### Crystals that contain nitrogen: elastic constant C12, mean nearest-neighbour distance and elastic constant C11

For each of 18 crystals that contain nitrogen, elastic constant C12, mean nearest-neighbour distance and elastic constant C11 are given. These were obtained with MACE-MPA-0, run in MACE.

<table>
<tr><th>crystal</th><th>structure</th><th>C12 (GPa)</th><th>mean nearest-neighbour distance (Å)</th><th>C11 (GPa)</th></tr>
<tr><td>In3AsPN</td><td>P3m1</td><td>50</td><td>2.39</td><td>109.51</td></tr>
<tr><td>AlIn3P3N</td><td>P3m1</td><td>63</td><td>2.35</td><td>130.77</td></tr>
<tr><td>GaBiN2</td><td>R-3m</td><td>169</td><td>2.30</td><td>127.62</td></tr>
<tr><td>Zr2Hf3CN4</td><td>R3m</td><td>159</td><td>2.27</td><td>458.98</td></tr>
<tr><td>Hf5CN4</td><td>R-3m</td><td>173</td><td>2.26</td><td>474.52</td></tr>
<tr><td>TiNb4C2N3</td><td>P-6m2</td><td>259</td><td>2.23</td><td>546.28</td></tr>
<tr><td>Ta2NbN3</td><td>R32</td><td>286</td><td>2.22</td><td>675.59</td></tr>
<tr><td>ZrMoCN</td><td>R3m</td><td>178</td><td>2.22</td><td>361.83</td></tr>
<tr><td>Ta2V3CN4</td><td>P3m1</td><td>201</td><td>2.12</td><td>458.60</td></tr>
<tr><td>W2N</td><td>P-31m</td><td>211</td><td>2.12</td><td>378.29</td></tr>
<tr><td>Ga2AsN</td><td>P3m1</td><td>55</td><td>2.12</td><td>114.57</td></tr>
<tr><td>Ca3GaN3</td><td>P4/mmm</td><td>39</td><td>2.11</td><td>144.87</td></tr>
<tr><td>TaRuCN</td><td>P3m1</td><td>67</td><td>2.09</td><td>214.71</td></tr>
<tr><td>Ti2NbN3</td><td>I4/mmm</td><td>263</td><td>2.09</td><td>456.35</td></tr>
<tr><td>AlGaIn5N7</td><td>R3m</td><td>83</td><td>2.07</td><td>204.98</td></tr>
<tr><td>Ga3In5N8</td><td>P-4</td><td>106</td><td>2.04</td><td>177.61</td></tr>
<tr><td>InNO4</td><td>P3_121</td><td>62</td><td>1.52</td><td>154.90</td></tr>
<tr><td>ScNO4</td><td>I4_1/amd</td><td>54</td><td>1.52</td><td>94.08</td></tr>
</table>

A tendency is seen: as the elastic constant C12 rises, the elastic constant C11 mostly rises with it. The trend is not followed by GaBiN2 and TaRuCN. The elastic constant C12 of GaBiN2 is higher (169 GPa, against 67 GPa for TaRuCN), while the elastic constant C11 of GaBiN2, at 127.62 GPa, is lower than the 214.71 GPa of TaRuCN. A further exception is found for ZrMoCN and Zr2Hf3CN4: ZrMoCN has the higher elastic constant C12 (178 GPa against 159 GPa), yet its elastic constant C11 is lower than that of Zr2Hf3CN4 (361.83 GPa against 458.98 GPa). The highest elastic constant C12 is found for Ta2NbN3 (286 GPa), the lowest for Ca3GaN3 (39 GPa). The mean elastic constant C12 is 269 GPa for the 3 crystals that contain niobium and 111 GPa for all others.